The table below lists the net spin moments per atom of 10 crystals that contain nitrogen, calculated with LDA in SIESTA. The crystal structures used in these calculations had previously been relaxed with PBEsol. The mean atomic mass requires no calculation of the crystal, as it is fixed by the chemical formula.

<table>
<tr><th>crystal</th><th>structure</th><th>net moment per atom (μB)</th><th>mean atomic mass (u)</th></tr>
<tr><td>Ti4CrMoN6</td><td>C2/m</td><td>0.2</td><td>35.3</td></tr>
<tr><td>MnCN2</td><td>P-6m2</td><td>0.0</td><td>23.7</td></tr>
<tr><td>Fe5SnN6</td><td>C2/m</td><td>1.0</td><td>40.2</td></tr>
<tr><td>ZrTi3CrN5</td><td>I4mm</td><td>0.2</td><td>35.7</td></tr>
<tr><td>Co4N</td><td>Pm-3m</td><td>1.2</td><td>49.9</td></tr>
<tr><td>Fe4Co4N</td><td>I4/mmm</td><td>1.7</td><td>52.6</td></tr>
<tr><td>CrN</td><td>I4/mmm</td><td>0.0</td><td>33.0</td></tr>
<tr><td>Hf4NbCrN6</td><td>P-3m1</td><td>0.1</td><td>78.6</td></tr>
<tr><td>TaCrN2</td><td>Cm</td><td>0.4</td><td>65.2</td></tr>
<tr><td>TiCrCN</td><td>Cm</td><td>0.0</td><td>31.5</td></tr>
</table>

Crystals with a larger net spin moment per atom tend to have a higher mean atomic mass as well, although the relation is not strict. Not every pair follows the trend, however. Fe5SnN6 has a larger net spin moment per atom than Hf4NbCrN6, with 1.0 μB compared with 0.1 μB, but its mean atomic mass of 40.2 u is lower than the 78.6 u of Hf4NbCrN6. The tendency likewise fails for Co4N relative to TaCrN2. With values of 1.2 μB and 0.4 μB, the net spin moment per atom of Co4N is larger, whereas its mean atomic mass (49.9 u) is lower than that of TaCrN2 (65.2 u). For the 6 crystals that contain chromium, the net spin moment per atom averages 0.2 μB. The corresponding figure for the other crystals is 1.0 μB.